The table lists the distance to the site's neighbours, density of states near the Fermi level and substitution energy of 10 point defects in crystals that contain aluminium. All values were calculated with PBE in the unnamed plane-wave code.

```json
[
  {"crystal": "AlIn", "crystal structure": "P4/mmm", "defect": "Zn-doped, cell of 32 atoms", "mean distance to neighbours (Å)": 3.04, "DOS within 0.4 eV of the Fermi level (states/eV per atom)": 0.475, "substitution energy (eV)": 0.208},
  {"crystal": "ScAl", "crystal structure": "CsCl type", "defect": "Au-doped, cell of 32 atoms", "mean distance to neighbours (Å)": 2.93, "DOS within 0.4 eV of the Fermi level (states/eV per atom)": 0.583, "substitution energy (eV)": -0.477},
  {"crystal": "AlCu3Ag3Sn", "crystal structure": "Pm", "defect": "Zn-doped, cell of 32 atoms", "mean distance to neighbours (Å)": 2.90, "DOS within 0.4 eV of the Fermi level (states/eV per atom)": 0.278, "substitution energy (eV)": -0.166},
  {"crystal": "NbAl10Mo", "crystal structure": "R-3", "defect": "Ta-doped, cell of 48 atoms", "mean distance to neighbours (Å)": 2.83, "DOS within 0.4 eV of the Fermi level (states/eV per atom)": 0.244, "substitution energy (eV)": 0.268},
  {"crystal": "Al3Ir", "crystal structure": "P6_3/mmc", "defect": "Cu-doped, cell of 48 atoms", "mean distance to neighbours (Å)": 2.72, "DOS within 0.4 eV of the Fermi level (states/eV per atom)": 0.302, "substitution energy (eV)": -0.408},
  {"crystal": "MgAlAu2", "crystal structure": "P6_3/mmc", "defect": "Ga-doped, cell of 32 atoms", "mean distance to neighbours (Å)": 2.69, "DOS within 0.4 eV of the Fermi level (states/eV per atom)": 0.227, "substitution energy (eV)": 0.321},
  {"crystal": "TiAl6Pt2", "crystal structure": "I4/mmm", "defect": "Zn-doped, cell of 36 atoms", "mean distance to neighbours (Å)": 2.59, "DOS within 0.4 eV of the Fermi level (states/eV per atom)": 0.598, "substitution energy (eV)": 0.751},
  {"crystal": "AlW2N", "crystal structure": "P6_3/mmc", "defect": "O-doped, cell of 32 atoms", "mean distance to neighbours (Å)": 2.25, "DOS within 0.4 eV of the Fermi level (states/eV per atom)": 0.581, "substitution energy (eV)": -0.543},
  {"crystal": "Mn2AlB2", "crystal structure": "Cmmm", "defect": "Fe-doped, cell of 25 atoms", "mean distance to neighbours (Å)": 2.14, "DOS within 0.4 eV of the Fermi level (states/eV per atom)": 0.548, "substitution energy (eV)": 0.232},
  {"crystal": "AlGa2PN2", "crystal structure": "P3m1", "defect": "O-doped, cell of 36 atoms", "mean distance to neighbours (Å)": 2.11, "DOS within 0.4 eV of the Fermi level (states/eV per atom)": 0.100, "substitution energy (eV)": -1.102}
]
```

Zn-doped AlIn has the largest distance to the site's neighbours in the table, 3.04 Å. The smallest distance to the site's neighbours belongs to O-doped AlGa2PN2, with 2.11 Å. The substitution energy and the distance to the site's neighbours show no clear relation in this table. All defects here are neutral, and the energies refer to exchange of atoms with the pure elements.